The density of states near the Fermi level, lattice parameter a and Fermi velocity of crystals with the rock-salt structure

Each of the 11 crystals with the rock-salt structure in the table has its density of states near the Fermi level, lattice parameter a and Fermi velocity from a calculation with PBE+D3(BJ), run in Quantum ESPRESSO 7.5.

| crystal | DOS within 0.2 eV of the Fermi level (states/eV per atom) | a (Å) | mean Fermi velocity (×10⁵ m/s) |
|---|---|---|---|
| GeC | 0.42 | 4.343 | 6.8 |
| GaSe | 0.40 | 5.450 | 10.0 |
| HgS | 0.45 | 5.485 | 5.6 |
| InS | 0.49 | 5.614 | 7.7 |
| AlSb | 0.56 | 5.680 | 8.9 |
| SnAs | 0.31 | 5.721 | 15.0 |
| CdTe | 0.44 | 6.027 | 5.7 |
| BiSe | 0.72 | 6.073 | 9.8 |
| InTe | 0.46 | 6.181 | 10.0 |
| SbTe | 0.65 | 6.231 | 13.4 |
| BiI | 0.83 | 6.635 | 10.3 |

BiI has the largest lattice parameter a in the table, 6.635 Å, and GeC has the smallest, at 4.343 Å. As a rule, though not without exceptions, a higher density of states near the Fermi level goes with a larger lattice parameter a in this table. Compare HgS with SnAs: a higher density of states near the Fermi level for HgS (0.45 states/eV per atom against 0.31 states/eV per atom) comes with a smaller lattice parameter a (5.485 Å against 5.721 Å). Averaged over the 3 crystals that contain tellurium, the lattice parameter a is 6.146 Å. For the remaining crystals it is 5.625 Å.